Table of point defects in crystals that contain phosphorus with substitution energy, distance to the site's neighbours and change in volume per atom

Below are substitution energy, distance to the site's neighbours and change in volume per atom for 15 point defects in crystals that contain phosphorus. All numbers come from our own MACE-MPA-0+D3(BJ) calculations in MACE.

```
crystal	crystal structure	defect	substitution energy (eV)	mean distance to neighbours (Å)	change in volume (%)
Na3InP2O8	C2/m	N-doped, cell of 42 atoms	4.63	1.600	0.285
K2Be2AsP	P-6m2	Te-doped, cell of 24 atoms	0.20	2.352	3.248
LiZnPS4	I-4	Sn-doped, cell of 35 atoms	0.50	2.393	3.030
CuP2	P2_1/c	Zn-doped, cell of 24 atoms	-0.04	2.420	1.348
Ga4Sb2AsP	Pm	S-doped, cell of 32 atoms	-0.24	2.497	0.533
Cu2AgPS4	I-42m	Cd-doped, cell of 32 atoms	0.11	2.507	2.405
Al5InP6	Cm	Sn-doped, cell of 24 atoms	1.24	2.523	1.453
Nb4As3P	C2	Mo-doped, cell of 32 atoms	1.04	2.542	-0.486
InP	I-4m2	Sn-doped, +2% biaxial strain in the (001) plane, cell of 32 atoms	0.62	2.578	-0.025
Al3AsPN	P3m1	Te-doped, cell of 24 atoms	1.24	2.603	3.173
CdGeP2	I-42d	Pb-doped, cell of 32 atoms	1.25	2.606	2.613
Al2AsP	P3m1	Cd-doped, cell of 36 atoms	1.54	2.612	1.262
Al2In2AsP3	Pm	Se-doped, cell of 32 atoms	-0.58	2.627	-0.243
Ga4As3P	P-43m	Te-doped, cell of 32 atoms	0.28	2.689	2.225
ScAgP2S6	P-31c	Ca-doped, cell of 40 atoms	0.73	2.763	1.144
```

The change in volume per atom spans from −0.486 % for Mo-doped Nb4As3P to 3.248 % for Te-doped K2Be2AsP. In this table the distance to the site's neighbours and the change in volume per atom show no clear relation.

The energies listed are for neutral defects, where atoms move to or from the pure elements.